**Maximum atomic spin moment and density of states near the Fermi level of iron-doped crystals**

The following table gives calculated values of maximum atomic spin moment and density of states near the Fermi level for 12 iron-doped crystals. All calculations used PBE and were run in GPAW 26.7.0.

```
crystal    crystal structure                                                                defect  max. spin moment of an atom (μB)  DOS within 0.4 eV of the Fermi level (states/eV per atom)
TaAl3             Cu3Au type                                            Fe-doped, cell of 32 atoms                             1.130                                                      0.579
Al4CuPt                 Cmme                                            Fe-doped, cell of 36 atoms                             2.723                                                      0.426
Cu2Pt                  P-3m1                                            Fe-doped, cell of 27 atoms                             2.808                                                      0.435
AlAgRhRu               F-43m                                            Fe-doped, cell of 32 atoms                             2.821                                                      1.079
VB2                   P6/mmm                                            Fe-doped, cell of 24 atoms                             1.848                                                      0.435
Co2NiSiGe              P-6m2  Fe-doped, +1.5% biaxial strain in the (0001) plane, cell of 30 atoms                             1.050                                                      0.929
Al6Cu2Ru               P-3m1                                            Fe-doped, cell of 36 atoms                             0.933                                                      0.425
LiPd2Sn              Heusler                                            Fe-doped, cell of 32 atoms                             2.136                                                      0.433
TiCrO4                  Cmmm                                            Fe-doped, cell of 24 atoms                             2.008                                                      0.402
MnTe               NiAs type    Fe-doped, −3% biaxial strain in the (0001) plane, cell of 36 atoms                             3.800                                                      0.368
MnGa4                  Im-3m                                            Fe-doped, cell of 30 atoms                             1.321                                                      0.419
AlCoIr2                P-3m1                                            Fe-doped, cell of 32 atoms                             2.819                                                      0.827
```

At one end of the density of states near the Fermi level range stands Fe-doped AlAgRhRu with 1.079 states/eV per atom. At the other end stands Fe-doped MnTe with 0.368 states/eV per atom. The maximum atomic spin moment and the density of states near the Fermi level show no clear relation in this table.